# Point defects in crystals that contain hafnium: calculated change in volume per atom and distance to the site's neighbours

The table lists the change in volume per atom and distance to the site's neighbours of 18 point defects in crystals that contain hafnium, calculated with PET-OMAD-S in UPET.

| crystal | crystal structure | defect | change in volume (%) | mean distance to neighbours (Å) |
|---|---|---|---|---|
| Hf5Al2C3 | R-3m | Cd-doped, cell of 30 atoms | 0.704 | 3.152 |
| HfPd2 | I4/mmm | 20% Y, +2.4% biaxial strain in the (001) plane | 1.367 | 2.944 |
| HfFe2MoSb2 | R3m | Sc-doped, cell of 24 atoms | 0.051 | 2.823 |
| ZrHfGa3Au | R3m | Sn-doped, cell of 24 atoms | 1.904 | 2.746 |
| HfSi2 | Cmcm | 2.78% Ga | 0.240 | 2.717 |
| Zr3HfS8 | Pm | Y-doped, cell of 24 atoms | 2.027 | 2.716 |
| Hf2TiIrSi4 | Pm | 25% Zr | 0.517 | 2.654 |
| Hf3Ti2MoN6 | Pm | 16.7% Cl | 9.869 | 2.529 |
| Hf6C5 | C2/m | 6.67% Cl | 1.657 | 2.467 |
| HfN | rock salt | 12.5% Sn | 4.166 | 2.366 |
| Hf4C3N | Pm-3m | 25% Y | 5.900 | 2.334 |
| Zr2Hf5NbN8 | Pm | 6.25% O | 0.078 | 2.334 |
| Hf4N3 | R3m | 16.7% B | 2.920 | 2.319 |
| HfTiNbC3 | P3m1 | 11.1% Zr | 0.132 | 2.282 |
| HfTiTa2Nb2C6 | P3m1 | Mo-doped, cell of 48 atoms | -0.734 | 2.240 |
| Hf2Ti3N5 | I4/mmm | 20% O | 0.075 | 2.172 |
| HfB2 | P6/mmm | Ga-doped, cell of 24 atoms | 4.420 | 1.985 |
| HfTi2O6 | C2 | Zr-doped, cell of 36 atoms | 0.202 | 1.951 |

The change in volume per atom ranges from -0.734 % for Mo-doped HfTiTa2Nb2C6 to 9.869 % for Hf3Ti2MoN6 with 16.7% Cl. The table shows no clear relation between the distance to the site's neighbours and the change in volume per atom. Averaged over the 6 crystals that contain nitrogen, the change in volume per atom is 3.835 %. The remaining crystals average 1.041 %.